The table lists the net spin moment per atom and density of states near the Fermi level of 6 crystals of three elements, calculated with PBEsol in Quantum ESPRESSO. The crystal structures had previously been relaxed with PBE+D3(BJ).

| crystal | net moment per atom (μB) | DOS within 0.2 eV of the Fermi level (states/eV per atom) |
|---|---|---|
| Re2Te3Se (P3m1) | 0.15 | 0.96 |
| ReTeSe (P-6m2) | 0.08 | 0.91 |
| ReWSe4 (P-6m2) | 0.00 | 0.55 |
| VInSe4 (P2/m) | 0.05 | 0.55 |
| LiTi3O6 (P-3m1) | 0.10 | 0.54 |
| VMoS4 (P-6m2) | 0.12 | 0.33 |

In this table the density of states near the Fermi level and the net spin moment per atom show no clear relation. Re2Te3Se has the largest net spin moment per atom in the table (0.15 μB) and ReWSe4 the smallest (0.00 μB).